Calculated formation energy, volume per atom and maximum atomic spin moment of crystals of space group P3m1 that contain oxygen

This table covers 9 crystals of space group P3m1 that contain oxygen. For each crystal it gives the formation energy, volume per atom and maximum atomic spin moment. The values come from calculations with PBEsol in VASP.

| crystal | formation energy (eV/atom) | volume per atom (Å³) | max. spin moment of an atom (μB) |
|---|---|---|---|
| ZnNiO2 | -0.9583 | 11.248 | 1.2 |
| Zn5CuO6 | -1.3019 | 11.749 | 0.2 |
| Ce2YScO6 | -3.4158 | 13.507 | 0.9 |
| CeLuO3 | -3.5041 | 13.569 | 0.9 |
| MnZn5O6 | -1.4417 | 12.064 | 4.3 |
| LaEuO3 | -3.2504 | 15.023 | 6.0 |
| GdInO3 | -2.5123 | 13.114 | 6.8 |
| LaNdO3 | -3.4489 | 15.297 | 2.8 |
| Ce2LuYO6 | -3.4852 | 13.828 | 0.9 |

Compare the formation energy with the volume per atom. Where the formation energy is higher, the volume per atom tends to be smaller. Not every pair follows the trend. For LaEuO3, the formation energy is -3.2504 eV/atom and the volume per atom is 15.023 Å³. For CeLuO3, they are -3.5041 eV/atom and 13.569 Å³. So LaEuO3 has the higher formation energy but the larger volume per atom.

Averaged over the 3 crystals that contain zinc, the formation energy is -1.2340 eV/atom. Averaged over the others, it is -3.2694 eV/atom. The formation energy ranges from -3.5041 eV/atom for CeLuO3 to -0.9583 eV/atom for ZnNiO2.